**Table of density of states near the Fermi level and net spin moment per atom: crystals of three elements**

This table collects 9 crystals of three elements. Their density of states near the Fermi level and net spin moment per atom were calculated with SIESTA at the LDA level. Before these calculations, the crystal structures had been relaxed with PBEsol. The mean atomic mass is not a calculated result. It follows directly from the formula.

```
crystal   structure  DOS within 0.2 eV of the Fermi level (states/eV per atom)  mean atomic mass (u)  net moment per atom (μB)
HgOs4Pb       P-6m2                                                        1.6                194.78                      0.00
ZrGaCo2     Heusler                                                        1.0                 69.70                      0.06
NbVO4          Cmmm                                                        0.6                 34.64                      0.30
NbVO4         I-4m2                                                        0.6                 34.64                      0.30
MnCo2Pt5       Cmmm                                                        1.2                143.53                      1.01
MnCoNi6      P4/mmm                                                        1.3                 58.25                      1.07
Mn6GePb       P-6m2                                                        1.3                 76.18                      1.09
FeNiPd         Imm2                                                        0.7                 73.65                      1.23
Mn2ZnAl      P4/mmm                                                        0.7                 50.56                      1.23
```

Looking at density of states near the Fermi level and mean atomic mass side by side, most crystals with a higher density of states near the Fermi level also show a higher mean atomic mass. The trend does not hold for MnCoNi6 and FeNiPd. MnCoNi6 has a higher density of states near the Fermi level than FeNiPd (1.3 states/eV per atom and 0.7 states/eV per atom). Its mean atomic mass of 58.25 u is still lower than the 73.65 u of FeNiPd.